This table gathers calculated values of the defect formation energy and maximum shift of a host atom for 11 point defects in crystals that contain aluminium. All of them come from MACE-MPA-0 calculations run in MACE 0.3.16.

| crystal | crystal structure | defect | defect formation energy (eV) | max. shift of a host atom (Å) |
|---|---|---|---|---|
| Li2AlAg | F-43m | Al-on-Li antisite (next to 4 Al and 4 Li), cell of 32 atoms | 0.17 | 0.02 |
| Al4SbAs2P | R3m | Al-on-Sb antisite, cell of 32 atoms | 1.51 | 0.09 |
| Nb2Al3Ni | P6_3/mmc | Al-on-Ni antisite, cell of 36 atoms | 0.84 | 0.13 |
| AlGa5N6 | Cm | Cu interstitial, cell of 37 atoms | 4.35 | 0.15 |
| MgAl2S4 | Pnma | Al-on-Mg antisite, cell of 28 atoms | 1.44 | 0.15 |
| AlGa2N3 | Cm | N vacancy (site 6 of 6), cell of 35 atoms | 4.46 | 0.19 |
| LaAlO3 | Imma | Al vacancy, cell of 39 atoms | 10.96 | 0.19 |
| GaAlN2 | Cm | Al vacancy (site 1 of 2), −3.6% biaxial strain in the (100) plane, cell of 31 atoms | 8.61 | 0.22 |
| ScAl2 | cubic Laves | C interstitial, cell of 25 atoms | 1.42 | 0.27 |
| LaYAl2O6 | R32 | Al vacancy, cell of 39 atoms | 11.17 | 0.55 |
| ZnAl2O4 | spinel | O vacancy, cell of 27 atoms | 6.31 | 0.55 |

A similar defect formation energy, 10.96 eV for the Al vacancy in LaAlO3 and 11.17 eV for the Al vacancy in LaYAl2O6, does not lead to a similar maximum shift of a host atom here: the values are 0.19 Å and 0.55 Å. The two properties tend to move together: where the defect formation energy is higher, the maximum shift of a host atom is usually larger too. One exception is the Cu interstitial in AlGa5N6 compared with the C interstitial in ScAl2. Although the defect formation energy of the Cu interstitial in AlGa5N6 is higher, at 4.35 eV against 1.42 eV, its maximum shift of a host atom of 0.15 Å is smaller than the 0.27 Å of the C interstitial in ScAl2. A mean maximum shift of a host atom of 0.43 Å is found for the 3 crystals that contain oxygen, and one of 0.15 Å for the remaining crystals.

The defect energies are for neutral defects, where atoms are exchanged with the pure elements.